Calculated maximum zone-centre phonon frequency without LO shift and longitudinal speed of sound of crystals of space group R3m

The maximum zone-centre phonon frequency without LO shift and longitudinal speed of sound reported here for 10 crystals of space group R3m are calculated values. They were obtained with UPET 0.3.1, using PET-OMat-S.

| crystal | max. phonon at Γ, no LO shift (cm⁻¹) | longitudinal speed of sound (km/s) |
|---|---|---|
| ScAl2InN4 | 693 | 8.341 |
| CuAgBr2 | 159 | 2.892 |
| CdSiAs2 | 381 | 3.860 |
| Al4As3P | 427 | 6.161 |
| Ti4Co7Si3Ge3 | 414 | 6.795 |
| Al2Co2Cu3 | 324 | 5.365 |
| LiFe3Co3Ge4 | 471 | 5.472 |
| In7AsP6 | 314 | 4.537 |
| In7As3P4 | 306 | 4.314 |
| TiTaC | 655 | 4.937 |

In general, a higher longitudinal speed of sound is accompanied by a higher maximum zone-centre phonon frequency without LO shift. This trend is not followed by Ti4Co7Si3Ge3 and TiTaC. For Ti4Co7Si3Ge3, the longitudinal speed of sound is 6.795 km/s and the maximum zone-centre phonon frequency without LO shift is 414 cm⁻¹, while for TiTaC they are 4.937 km/s and 655 cm⁻¹. Thus the longitudinal speed of sound of Ti4Co7Si3Ge3 is higher, but its maximum zone-centre phonon frequency without LO shift is lower. A further exception is found for In7AsP6 and CdSiAs2: In7AsP6 has the higher longitudinal speed of sound of the two (4.537 km/s against 3.860 km/s), yet its maximum zone-centre phonon frequency without LO shift (314 cm⁻¹) is lower than that of CdSiAs2 (381 cm⁻¹). The maximum zone-centre phonon frequency without LO shift ranges from 159 cm⁻¹ for CuAgBr2 to 693 cm⁻¹ for ScAl2InN4.